Point defects in crystals that contain oxygen: calculated change in volume per atom and maximum atomic spin moment

Calculations with PBEsol in the unnamed plane-wave code provided the change in volume per atom and maximum atomic spin moment of the 9 point defects in crystals that contain oxygen listed here.

```
crystal      crystal structure                      defect  change in volume (%)  max. spin moment of an atom (μB)
RbReO4                  I4_1/a   W-doped, cell of 48 atoms                   0.0                               0.2
SrCaO4                      C2  La-doped, cell of 54 atoms                   1.5                               0.5
TiO2                    rutile  Mo-doped, cell of 48 atoms                   0.6                               0.7
Li2TaNbO6                   R3  Zr-doped, cell of 40 atoms                   1.2                               0.1
Ba3SrRu4O12                 Pm  Sc-doped, cell of 40 atoms                  −1.0                               0.8
La2O3                    P-3m1  Er-doped, cell of 45 atoms                  −1.0                               2.9
LiNbO3                     R3c  Er-doped, cell of 40 atoms                   1.6                               3.1
MgSiO3                     R-3  Ga-doped, cell of 40 atoms                   1.9                               0.1
SiO2                      C2/c  Yb-doped, cell of 24 atoms                  12.8                               0.9
```

No clear link between the change in volume per atom and the maximum atomic spin moment is apparent in these data.